Calculated values of elastic constant C33, minimum optical phonon frequency and transverse speed of sound follow for 7 crystals that contain platinum. Method: PET-OMat-S. Program: UPET.

```
crystal            C33 (GPa)  min. optical phonon at Γ (cm⁻¹)  transverse speed of sound (km/s)
Al3CuPt (P3m1)           269                              109                              2.99
Co3Ni3Pt (R3m)           367                               51                              2.95
Ni4Pt (R-3m)             362                               65                              2.82
Fe3Co2Pt (P4/mmm)        252                               79                              2.63
CoPdPt (P3m1)            318                               74                              2.37
MnNi6Pt5 (P4/mmm)        232                               39                              2.34
Al7Pt (R-3m)             137                               39                              2.10
```

On the whole, the transverse speed of sound is higher where the minimum optical phonon frequency is higher. Not every pair follows the tendency. Fe3Co2Pt has a higher minimum optical phonon frequency than Co3Ni3Pt (79 cm⁻¹ and 51 cm⁻¹), but its transverse speed of sound is lower (2.63 km/s and 2.95 km/s). The 3 crystals that contain nickel have a mean minimum optical phonon frequency of 52 cm⁻¹. The others average 75 cm⁻¹.